**Data set: elastic constant C44, lattice parameter a and elastic constant C11 of crystals of the Cu3Au type**

For 11 crystals of the Cu3Au type, we report the elastic constant C44, lattice parameter a and elastic constant C11 as obtained from calculations with r2SCAN+rVV10, run in VASP.

| crystal | C44 (GPa) | a (Å) | C11 (GPa) |
|---|---|---|---|
| Ni3Si | 152.7 | 3.459 | 354.70 |
| GaNi3 | 136.3 | 3.530 | 273.42 |
| ZrNi3 | 71.2 | 3.708 | 273.96 |
| NbRu3 | 185.9 | 3.866 | 416.90 |
| TaRu3 | 188.4 | 3.870 | 427.37 |
| HfRh3 | 168.1 | 3.905 | 371.52 |
| NbIr3 | 265.3 | 3.906 | 571.13 |
| HfIr3 | 229.2 | 3.935 | 465.53 |
| ScGa3 | 42.0 | 4.058 | 155.41 |
| HfAg3 | 45.8 | 4.182 | 138.53 |
| ZrHg3 | 48.2 | 4.398 | 118.22 |

The elastic constant C44 is highest for NbIr3, with 265.3 GPa, and lowest for ScGa3, with 42.0 GPa. The elastic constants C11 and elastic constants C44 in the table broadly rise together, so that a crystal with a higher elastic constant C11 usually also has a higher elastic constant C44. Set against ZrHg3, ScGa3 breaks the pattern: with 155.41 GPa its elastic constant C11 is higher than the 118.22 GPa of ZrHg3, but with 42.0 GPa its elastic constant C44 is lower than the 48.2 GPa of ZrHg3.